**The volume per atom and net spin moment per atom of crystals that contain indium**

For 9 crystals that contain indium, the table gives the volume per atom and net spin moment per atom as PBE calculations in VASP 6.6.1 yield them. Unlike the other columns, the mean atomic mass needs no calculation, since the formula fixes it.

| crystal | structure | volume per atom (Å³) | mean atomic mass (u) | net moment per atom (μB) |
|---|---|---|---|---|
| CaAl6In3Fe2 | P6/mmm | 20.31 | 54.8 | 0.0 |
| InCo2AgAs7 | P2_1/m | 20.52 | 78.6 | 0.0 |
| InFeAsS | P4/nmm | 19.92 | 69.4 | 0.8 |
| Na3MnIn2 | Fd-3m | 26.39 | 58.9 | 0.6 |
| Y11Mn4In9 | Cmmm | 24.74 | 93.0 | 0.4 |
| Ba2NdIn | Heusler | 41.41 | 133.4 | 1.1 |
| In4Ni3Cu5 | P6_3/mmc | 14.79 | 79.4 | 0.0 |
| EuAl2In2 | Imm2 | 24.93 | 87.1 | 1.4 |
| Hf9In14Fe6Co | Fm-3m | 19.63 | 120.3 | 0.0 |

Crystals with a larger volume per atom tend to have a larger net spin moment per atom as well. One exception involves InCo2AgAs7 and InFeAsS. Although InCo2AgAs7 has the larger volume per atom, with 20.52 Å³ against 19.92 Å³, its net spin moment per atom of 0.0 μB is smaller than that of InFeAsS, 0.8 μB. For InFeAsS the volume per atom is 19.92 Å³ and for Hf9In14Fe6Co it is 19.63 Å³, almost the same, but the net spin moment per atom reaches 0.8 μB and 0.0 μB respectively. The densities from PBE usually come out slightly too low, because the volumes it gives are slightly larger than measured.